Maximum atomic spin moment and gap between filled and empty levels of point defects in crystals that contain nitrogen

For 13 point defects in crystals that contain nitrogen, the maximum atomic spin moment and gap between filled and empty levels were calculated with PBEsol, using Quantum ESPRESSO 7.5. The results are given in the following table.

```
crystal	crystal structure	defect	max. spin moment of an atom (μB)	gap between filled and empty levels (eV)
SiGeN2O	Cm	Ge vacancy, cell of 29 atoms	0.6	0.11
GaInN2	P3m1	In vacancy (site 1 of 3), cell of 35 atoms	0.5	0.00
Y2GaN3	P3m1	Y vacancy (site 2 of 2), cell of 23 atoms	0.5	0.10
Ge3N4	I-43d	Ge vacancy, cell of 27 atoms	0.5	0.00
Ga2InN3	I-4m2	Ga vacancy, +2% biaxial strain in the (001) plane, cell of 29 atoms	0.5	0.14
Hf5GeN8	Pm	6.25% C	0.5	1.02
Ga5InN6	Cm	Ga vacancy (site 5 of 5), cell of 35 atoms	0.5	0.00
GaAlN2	Cm	Ga vacancy (site 1 of 3), cell of 35 atoms	0.4	0.18
Si2GeN4	Cc	C-doped, cell of 28 atoms	0.4	0.77
AlGa2N3	I-4m2	Ge-doped, cell of 30 atoms	0.1	0.00
Sc2AlGaN4	I-4	10% Pb	0.1	0.00
AlB2N3	I-4m2	Cd-doped, cell of 30 atoms	0.1	0.00
AgCSN	C2/c	Bi-doped, cell of 32 atoms	0.1	0.12
```

For the 4 entries that contain germanium, the mean gap between filled and empty levels comes to 0.48 eV. The rest of the table averages 0.06 eV. In this table the maximum atomic spin moment and the gap between filled and empty levels show no clear relation.